The table below lists 10 cadmium vacancies with their outward shift of the neighbours, maximum shift of a host atom and defect formation energy. All of these values come from MACE-MPA-0 calculations run in MACE.

| crystal | crystal structure | defect | mean outward shift of neighbours (Å) | max. shift of a host atom (Å) | defect formation energy (eV) |
|---|---|---|---|---|---|
| CdSnAsP | R3m | Cd vacancy, cell of 27 atoms | −0.502 | 0.65 | 1.21 |
| CdPbAs2 | I-42d | Cd vacancy, cell of 31 atoms | −0.322 | 0.33 | 1.68 |
| Cd3Te2Se | P6_3mc | Cd vacancy (next to 4 Te), cell of 35 atoms | −0.245 | 0.29 | 1.78 |
| Be3CdTe2S2 | R3m | Cd vacancy, cell of 31 atoms | −0.188 | 0.26 | 1.31 |
| Cd8Au5 | I-43m | Cd vacancy (11-fold site), cell of 25 atoms | −0.143 | 0.48 | −0.16 |
| MgCdCl4 | – | Cd vacancy, sheet, cell of 23 atoms | −0.035 | 0.51 | 4.48 |
| ZnCdO2 | P-4m2 | Cd vacancy, −2.4% biaxial strain in the (001) plane, cell of 31 atoms | 0.062 | 0.32 | 3.46 |
| In2CdO4 | spinel | Cd vacancy, cell of 27 atoms | 0.068 | 0.07 | 4.69 |
| CdPbTe2 | R-3m | Cd vacancy, cell of 27 atoms | 0.068 | 0.11 | 1.30 |
| ScInCdO4 | R3m | Cd vacancy, cell of 27 atoms | 0.085 | 0.10 | 3.99 |

In general, a larger maximum shift of a host atom comes with a smaller outward shift of the neighbours in this table, with some exceptions. Not every pair fits. For the Cd vacancy in MgCdCl4 the maximum shift of a host atom is 0.51 Å and for the Cd vacancy in Cd3Te2Se it is 0.29 Å, so the Cd vacancy in MgCdCl4 is ahead there. Its outward shift of the neighbours, however, is larger: −0.035 Å for the Cd vacancy in MgCdCl4, −0.245 Å for the Cd vacancy in Cd3Te2Se. Look also at the Cd vacancy in ZnCdO2 and the Cd vacancy in Be3CdTe2S2. Here the Cd vacancy in ZnCdO2 has the larger maximum shift of a host atom, 0.32 Å against 0.26 Å, while its outward shift of the neighbours, at 0.062 Å, is larger than that of the Cd vacancy in Be3CdTe2S2, which is −0.188 Å. Group the crystals into those that contain oxygen, 3 of them, and the others. The mean maximum shift of a host atom is 0.16 Å for the first group and 0.38 Å for the second. All defects here are neutral. Their energies assume that atoms are exchanged with the pure elements.